Calculated transverse speed of sound, longitudinal speed of sound and Young's modulus for crystals that contain selenium

This entry records transverse speed of sound, longitudinal speed of sound and Young's modulus of 12 crystals that contain selenium. The values were calculated with Stillinger-Weber, using LAMMPS 22 Jul 2025. The mean atomic mass came from the formula, not from the calculations.

```json
[
  {"crystal": "Hg4Te3Se", "structure": "Pmm2", "transverse speed of sound (km/s)": 1.36, "longitudinal speed of sound (km/s)": 2.81, "Young's modulus (GPa)": 40.69, "mean atomic mass (u)": 158.02},
  {"crystal": "CdHg2Se3", "structure": "Imm2", "transverse speed of sound (km/s)": 1.74, "longitudinal speed of sound (km/s)": 3.33, "Young's modulus (GPa)": 58.96, "mean atomic mass (u)": 125.08},
  {"crystal": "Cd3HgTeSe2S", "structure": "Cm", "transverse speed of sound (km/s)": 2.06, "longitudinal speed of sound (km/s)": 3.75, "Young's modulus (GPa)": 67.76, "mean atomic mass (u)": 106.93},
  {"crystal": "Cd8Te3Se4S", "structure": "R3m", "transverse speed of sound (km/s)": 2.14, "longitudinal speed of sound (km/s)": 3.83, "Young's modulus (GPa)": 66.89, "mean atomic mass (u)": 101.88},
  {"crystal": "Cd4TeSe3", "structure": "P3m1", "transverse speed of sound (km/s)": 2.15, "longitudinal speed of sound (km/s)": 3.84, "Young's modulus (GPa)": 68.29, "mean atomic mass (u)": 101.77},
  {"crystal": "Cd10Te3Se5S2", "structure": "Pm", "transverse speed of sound (km/s)": 2.22, "longitudinal speed of sound (km/s)": 3.94, "Young's modulus (GPa)": 70.70, "mean atomic mass (u)": 98.29},
  {"crystal": "ZnCdSe2", "structure": "P-4m2", "transverse speed of sound (km/s)": 2.30, "longitudinal speed of sound (km/s)": 4.22, "Young's modulus (GPa)": 75.84, "mean atomic mass (u)": 83.93},
  {"crystal": "CdSe", "structure": "zinc blende", "transverse speed of sound (km/s)": 2.33, "longitudinal speed of sound (km/s)": 4.07, "Young's modulus (GPa)": 78.48, "mean atomic mass (u)": 95.69},
  {"crystal": "ZnCd3Se4", "structure": "Pm", "transverse speed of sound (km/s)": 2.35, "longitudinal speed of sound (km/s)": 4.18, "Young's modulus (GPa)": 79.46, "mean atomic mass (u)": 89.81},
  {"crystal": "Zn4TeSe2S", "structure": "Cm", "transverse speed of sound (km/s)": 2.56, "longitudinal speed of sound (km/s)": 4.93, "Young's modulus (GPa)": 88.71, "mean atomic mass (u)": 72.39},
  {"crystal": "ZnCd4Se3S2", "structure": "Cm", "transverse speed of sound (km/s)": 2.56, "longitudinal speed of sound (km/s)": 4.49, "Young's modulus (GPa)": 87.96, "mean atomic mass (u)": 81.61},
  {"crystal": "Zn3CdSe3S", "structure": "R3m", "transverse speed of sound (km/s)": 2.59, "longitudinal speed of sound (km/s)": 4.82, "Young's modulus (GPa)": 89.72, "mean atomic mass (u)": 72.19}
]
```

- Of the crystals listed, Zn3CdSe3S had the highest transverse speed of sound, 2.59 km/s, and Hg4Te3Se the lowest transverse speed of sound, 1.36 km/s.
- On the whole, a higher transverse speed of sound went with a higher Young's modulus in this table.
- Cd8Te3Se4S and Cd3HgTeSe2S did not fit the tendency. Cd8Te3Se4S had the higher transverse speed of sound, 2.14 km/s against 2.06 km/s, and still the lower Young's modulus, 66.89 GPa against 67.76 GPa.
- Averaged over the 3 crystals that contain mercury, the transverse speed of sound was 1.72 km/s. For the rest it was 2.36 km/s.